**Poisson's ratio, volume per atom, shear modulus and transverse speed of sound of crystals that contain silicon**

For 10 crystals that contain silicon, the table reports the Poisson's ratio, volume per atom, shear modulus and transverse speed of sound. These are calculated values: SevenNet 0.13.0 was used with SevenNet-0 throughout.

\begin{tabular}{lrrrrr}
\hline
crystal & structure & Poisson's ratio & volume per atom (Å³) & shear modulus (GPa) & transverse speed of sound (km/s) \\
\hline
CoPdPt2Si4 & Pm & 0.393 & 14.4 & 36 & 1.9 \\
ZrHfCo4Si4 & Cmmm & 0.356 & 13.5 & 56 & 2.7 \\
ZrNiRuSi2 & I-4m2 & 0.386 & 14.8 & 42 & 2.5 \\
NiRuSi2 & Pmn2\_1 & 0.354 & 13.0 & 53 & 2.8 \\
CoSi2 & fluorite & 0.460 & 12.9 & 13 & 1.6 \\
Ba2SiN2Cl2 & C2/m & 0.327 & 26.6 & 10 & 1.7 \\
VNiMo2Si2 & Pmma & 0.373 & 13.6 & 56 & 2.8 \\
Li2Al2SiGe3O12 & P1 & 0.293 & 10.8 & 55 & 3.7 \\
Au2HgSiTe4 & I-42m & 0.441 & 32.0 & 5 & 0.9 \\
TiVSi4 & F222 & 0.342 & 13.5 & 59 & 3.7 \\
\hline
\end{tabular}

The transverse speed of sound and the shear modulus tend to go together in this table: a higher transverse speed of sound usually comes with a higher shear modulus. Compare NiRuSi2 with ZrHfCo4Si4. Although NiRuSi2 has the higher transverse speed of sound (2.8 km/s, against 2.7 km/s for ZrHfCo4Si4), its shear modulus of 53 GPa is lower than the 56 GPa of ZrHfCo4Si4.